## Calculated ionisation energy, band gap, electron affinity and mean nearest-neighbour distance for films with (010) faces

Calculations with PBE, performed in VASP, provide the ionisation energy, band gap, electron affinity and mean nearest-neighbour distance of the 13 films with (010) faces tabulated below.

```
crystal          crystal structure    film  ionisation energy (eV)  band gap (eV)  electron affinity (eV)  mean nearest-neighbour distance (Å)
ZrTiS4(010)                 P2_1/m   5.6 Å                   6.147            0.6                    5.57                                2.349
Ga2Te3(010)                     Cc   6.4 Å                   4.966            0.6                    4.41                                2.602
Al6As5P(010)                    Cm  18.1 Å                   5.365            1.0                    4.37                                2.433
In3AsP2(010)                  Imm2  12.8 Å                   5.035            0.7                    4.30                                2.580
Al3GaAs3P(010)                  Cm   8.0 Å                   5.353            1.2                    4.17                                2.411
Ge2Sb2Te5(010)                  Cm   6.1 Å                   4.539            0.7                    3.80                                2.769
Mg3CdO4(010)                  C2/m   7.7 Å                   4.605            0.8                    3.77                                2.076
YNbO4(010)                    C2/c  11.1 Å                   7.113            3.4                    3.66                                1.938
Na3Ag2F5(010)                 Immm   7.3 Å                   5.056            1.5                    3.55                                2.385
MgZnO2(010)                     Cm   5.0 Å                   5.627            2.1                    3.53                                1.919
GeSnN2(010)                   Ima2   7.8 Å                   4.629            1.2                    3.46                                1.924
AlBN2(010)                      Cm   6.8 Å                   4.595            1.8                    2.75                                1.569
CsRbAu2Se2(010)               Amm2   7.2 Å                   4.254            1.7                    2.57                                2.807
```

- Taken as a group, the 3 crystals that contain oxygen have a mean band gap of 2.1 eV, against 1.1 eV for the rest of the table.
- As a rule, though not without exceptions, a larger band gap is accompanied by a smaller electron affinity.
- Against this tendency, YNbO4(010) has a larger band gap than GeSnN2(010) (3.4 eV and 1.2 eV) but a larger electron affinity (3.66 eV and 3.46 eV).